Calculated elastic constant C12 and Debye temperature of 6 elemental crystals. Method WC, program GPAW 26.7.0.

\begin{tabular}{lrrr}
\hline
crystal & structure & C12 (GPa) & elastic Debye temperature (K) \\
\hline
Sn & diamond & 31.98 & 199 \\
Nb & bcc & 142.03 & 231 \\
Pt & fcc & 243.03 & 242 \\
Ta & bcc & 168.65 & 261 \\
Pd & fcc & 180.57 & 296 \\
Ru & fcc & 244.19 & 556 \\
\hline
\end{tabular}

Crystals with a higher Debye temperature mostly have a higher elastic constant C12. Against the trend, Ta has a higher Debye temperature than Pt, 261 K against 242 K, while its elastic constant C12 of 168.65 GPa is lower than the 243.03 GPa of Pt. The highest Debye temperature belongs to Ru at 556 K, the lowest Debye temperature to Sn at 199 K.